Computed volume per atom and density for a set of crystals that contain boron

For 9 crystals that contain boron, the volume per atom and density listed here were obtained from calculations with PBE, carried out in VASP 6.6.1.

```
crystal  structure  volume per atom (Å³)  density (g/cm³)
Y2TiB3      P6/mmm                  17.9              4.0
BN          P4_132                   9.1              2.3
Ti2B3        Pm-3m                  12.3              3.5
Tl2B        I4/mcm                  22.5             10.3
YbB      CsCl type                  15.8              9.6
BTe      CsCl type                  16.9              6.8
BaB           Amm2                  25.3              4.9
LiB2          Imma                   7.4              2.1
MgB2      P4_2/nmc                  12.1              2.1
```

- Crystals with a higher density tend, on the whole, to have a larger volume per atom as well.
- An exception is found in YbB and Y2TiB3. The density of YbB is higher (9.6 g/cm³ against 4.0 g/cm³), but its volume per atom, at 15.8 Å³, is smaller than that of Y2TiB3, at 17.9 Å³.
- The density equals the mean atomic mass divided by the volume per atom. With the mass in u and the volume in Å³, multiplication by 1.6605 gives the density in g/cm³.

As a rule, PBE gives slightly larger volumes than are measured, and therefore slightly lower densities.